**Table of mean nearest-neighbour distance and density for crystals of space group Cm that contain arsenic**

Calculations with MACE-MPA-0+D3(BJ) in MACE give the mean nearest-neighbour distance and density of the 11 crystals of space group Cm that contain arsenic listed below.

```
crystal,mean nearest-neighbour distance (Å),density (g/cm³)
Ge2AsP,2.4018,4.8
Ga5InAs5P,2.4451,5.1
Al4Sb2AsP,2.4510,3.8
Al2Ga3InAs6,2.4642,4.8
Al3Ga2InAs6,2.4665,4.6
Zn3In3As2PTe3,2.5030,5.5
Ga2In3As5,2.5210,5.4
In8AsP7,2.5654,4.8
GaInSbAs,2.5865,5.5
GePbAs2,2.6038,7.0
Sb3AsTe5Se,2.8147,6.6
```

GePbAs2 has the highest density in the table, 7.0 g/cm³, and Al4Sb2AsP has the lowest, at 3.8 g/cm³. In general, the density is higher where the mean nearest-neighbour distance is larger, though not in every case. Compare Al3Ga2InAs6 with Ga5InAs5P: a larger mean nearest-neighbour distance for Al3Ga2InAs6 (2.4665 Å against 2.4451 Å) comes with a lower density (4.6 g/cm³ against 5.1 g/cm³). The trend also fails for Al4Sb2AsP relative to Ge2AsP. Although its mean nearest-neighbour distance is larger (2.4510 Å versus 2.4018 Å), Al4Sb2AsP has a density of 3.8 g/cm³, which is lower than the 4.8 g/cm³ of Ge2AsP. With almost equal mean nearest-neighbour distances (2.4451 Å and 2.4510 Å), Ga5InAs5P and Al4Sb2AsP still differ clearly in density, at 5.1 g/cm³ and 3.8 g/cm³.